Each row gives ionisation energy, electron affinity and band gap for one of 9 films with (100) faces. The values come from PBE0@PBE calculations in GPAW. All structures had first been relaxed using r2SCAN.

| crystal | crystal structure | film | ionisation energy (eV) | electron affinity (eV) | band gap (eV) |
|---|---|---|---|---|---|
| B3Sb2As(100) | Imm2 | 7.2 Å | 5.6 | 3.9 | 1.74 |
| Ga3As2P(100) | I-4m2 | 10.0 Å | 5.8 | 3.6 | 2.15 |
| Pb2SeS(100) | Pmn2_1 | 8.6 Å | 5.3 | 2.9 | 2.37 |
| CaSO4(100) | Cmcm | 10.5 Å | 9.1 | 0.9 | 8.24 |
| Ga2SeS(100) | Pmn2_1 | 9.3 Å | 6.0 | 3.5 | 2.52 |
| SiO2(100) | P4_12_12 | 7.6 Å | 9.6 | 1.3 | 8.28 |
| Cd2Sn3O8(100) | C2/m | 10.6 Å | 8.0 | 4.0 | 4.03 |
| InI(100) | Cmcm | 4.7 Å | 6.1 | 2.8 | 3.36 |
| Ag3PS4(100) | Pmn2_1 | 11.3 Å | 6.8 | 3.2 | 3.64 |

A higher ionisation energy tends to go with a larger band gap. This is a tendency, not a strict rule. B3Sb2As(100) and Pb2SeS(100) go against this tendency. B3Sb2As(100) has the higher ionisation energy of the two (5.6 eV against 5.3 eV). Yet its band gap is smaller: 1.74 eV against 2.37 eV.